# Point defects in crystals that contain cobalt and their calculated change in volume per atom and distance to the site's neighbours

The table below gives the change in volume per atom and distance to the site's neighbours of 8 point defects in crystals that contain cobalt. I calculated all values with SevenNet-l3i5 in SevenNet.

| crystal | crystal structure | defect | change in volume (%) | mean distance to neighbours (Å) |
|---|---|---|---|---|
| Fe2Co3Ni3 | P-4m2 | 16.7% Al | 2.0 | 2.524 |
| Co | hcp | 6.25% Zn | 1.9 | 2.520 |
| FeCoSi | P-3m1 | 25% Ga, −1.2% biaxial strain in the (0001) plane | 1.8 | 2.644 |
| MnCoNiPd | Pmmm | 25% Zn | 1.4 | 2.664 |
| Co3NiB2 | Cmmm | Cu-doped, cell of 36 atoms | 0.3 | 2.496 |
| CoRu | P3m1 | 25% Fe | 0.2 | 2.629 |
| CoNi3Si2Ge2 | Pm | 12.5% Ga | 0.1 | 2.435 |
| TaCo6W | P-6m2 | 8.33% Ni | 0.1 | 2.553 |

Across this set, the change in volume per atom gives no reliable indication of the distance to the site's neighbours.